For 9 crystals that contain yttrium, band gap and mean nearest-neighbour distance were calculated with r2SCAN using VASP 6.6.1. The results are given below. The mean atomic mass follows from the chemical formula and is therefore not an output of the calculations.

\begin{tabular}{lrrrr}
\hline
crystal & structure & band gap (eV) & mean nearest-neighbour distance (Å) & mean atomic mass (u) \\
\hline
YRe2 & P6\_3/mmc & 0.00 & 2.8180 & 154 \\
Y2Mg3Cd5 & Amm2 & 0.00 & 2.8451 & 81 \\
Y2Mg3Ag5 & Amm2 & 0.00 & 2.7503 & 79 \\
LuYN2 & P-3m1 & 0.40 & 2.4090 & 73 \\
Na3YBr6 & Fm-3m & 3.83 & 3.0001 & 64 \\
YInN2 & P-3m1 & 1.23 & 2.3854 & 58 \\
Y2GaInO6 & R3 & 3.47 & 2.0796 & 46 \\
Y3Sc2GaN6 & P3m1 & 0.73 & 2.3128 & 43 \\
YB4 & P4/mbm & 0.00 & 1.9035 & 26 \\
\hline
\end{tabular}

Mean nearest-neighbour distance ranges from 1.9035 Å for YB4 to 3.0001 Å for Na3YBr6. In general, where the mean nearest-neighbour distance is larger, the mean atomic mass is higher too.

Na3YBr6 and YRe2 deviate from this tendency. Na3YBr6 has the larger mean nearest-neighbour distance of the two (3.0001 Å against 2.8180 Å), yet its mean atomic mass is lower than that of YRe2 (64 u against 154 u). A close match in mean nearest-neighbour distance between YRe2 and Y2Mg3Cd5 (2.8180 Å, 2.8451 Å) is accompanied by a clear difference in mean atomic mass (154 u, 81 u).